Calculations with LDA in SIESTA provided the effective hole mass, density, volume per atom and band gap for the 13 crystals that contain arsenic in the following table.

```
crystal       structure  hole mass (mₑ)  density (g/cm³)  volume per atom (Å³)  band gap (eV)
AlGaSbAs             Cm             0.1             4.80                 25.39          0.326
Mg4AsBr3Cl2       P-62m             2.8             3.17                 25.29          2.168
Al2GaIn2As5          C2             0.1             4.94                 24.48          0.755
AlGa4Sb2As2P         Cm             0.1             5.05                 24.00          0.510
Mg2SiGeAs4          I-4             0.2             3.91                 23.82          1.068
Ga2In3AsP4          R3m             0.1             4.82                 23.54          0.526
Mg3AsP             Pmm2             0.6             2.63                 22.61          1.182
Al4GaAs5           Imm2             0.2             4.08                 22.50          1.404
Ga4In2AsP5           Cm             0.2             4.64                 22.00          0.891
Al5As3P2             Cm             0.3             3.25                 21.56          1.341
Ga4InAsP4           R3m             0.2             4.61                 21.37          0.850
Ga4AsP3            Amm2             0.2             4.54                 20.44          1.290
Ga2BAs2P           Imm2             0.2             5.03                 18.23          0.345
```

At 2.168 eV, the band gap of Mg4AsBr3Cl2 is the largest in the table, while AlGaSbAs has the smallest, 0.326 eV. There is a tendency for the density to be lower where the band gap is larger. One case against the tendency: Al4GaAs5, with a larger band gap than Mg3AsP (1.404 eV against 1.182 eV), has a density of 4.08 g/cm³, which is higher than the 2.63 g/cm³ of Mg3AsP. Split by whether they contain gallium, the crystals give mean values of band gap of 0.766 eV for the 9 that do and 1.440 eV for those that do not. Some of these crystals exist only on paper, and calculations like these cannot tell which of them can be made.